The lattice parameter c, formation energy and lattice parameter b given here for 12 crystals of space group Cmm2 that contain sulfur are computed values. They come from r2SCAN calculations carried out with the unnamed code.

| crystal | c (Å) | formation energy (eV/atom) | b (Å) |
|---|---|---|---|
| NiCu3Se2S2 | 5.3695 | -0.221 | 7.783 |
| Cu3AsSe2S2 | 5.4244 | -0.233 | 7.693 |
| Cu2Ag2SO | 4.6089 | -0.252 | 7.799 |
| FeCu3Se2S2 | 5.4274 | -0.345 | 7.802 |
| TaAu3Te2S2 | 6.0729 | -0.352 | 8.917 |
| MnCu3Se2S2 | 5.4827 | -0.427 | 7.919 |
| TaCu3Se2S2 | 5.5743 | -0.673 | 8.016 |
| ZnCd3Se2S2 | 5.8802 | -0.809 | 8.352 |
| BeCd3Se2S2 | 5.7444 | -0.817 | 8.198 |
| MgCd3Se2S2 | 5.9502 | -0.979 | 8.431 |
| SrZrAg2S4 | 4.0664 | -1.322 | 9.445 |
| YScAg2S4 | 3.9656 | -1.497 | 9.128 |

Of all crystals listed, TaAu3Te2S2 has the largest lattice parameter c (6.0729 Å). YScAg2S4 has the smallest lattice parameter c (3.9656 Å). No clear trend links the lattice parameter b to the lattice parameter c here. 3 crystals in the table contain silver. Their mean lattice parameter c is 4.2136 Å. The remaining crystals average 5.6584 Å.

These calculations say nothing about whether all the crystals can be made. A few of them exist only on paper.